**A table of density of states near the Fermi level and change in volume per atom for point defects in crystals that contain platinum**

All the values in the table below come from calculations, not measurements: PBEsol in Quantum ESPRESSO was used to work out the density of states near the Fermi level and change in volume per atom of 9 point defects in crystals that contain platinum.

```
crystal     crystal structure                      defect  DOS within 0.4 eV of the Fermi level (states/eV per atom)  change in volume (%)
CoNiPt                   P3m1                      25% Pd                                                       1.10                  2.71
AuPt                     R-3m  Ni-doped, cell of 32 atoms                                                       0.73                 -0.71
InPt3              Cu3Au type  Cd-doped, cell of 32 atoms                                                       0.69                 -0.10
CuAgPt                   P3m1                      25% Au                                                       0.40                  1.54
HgPtSn           half-Heusler  Ga-doped, cell of 24 atoms                                                       0.39                  0.94
Pt3Ge2                   Cmcm                      25% Bi                                                       0.38                  6.97
In7Pt3                  Im-3m  Cd-doped, cell of 40 atoms                                                       0.26                 -0.16
PdPt3Si3Ge                 Pm                    16.7% Ga                                                       0.23                  0.45
Al3Pt2                  P-3m1  In-doped, cell of 30 atoms                                                       0.19                  1.34
```

For these crystals, the density of states near the Fermi level and the change in volume per atom do not appear to be related in any clear way. The density of states near the Fermi level ranges from 0.19 states/eV per atom for In-doped Al3Pt2 up to 1.10 states/eV per atom for CoNiPt with 25% Pd.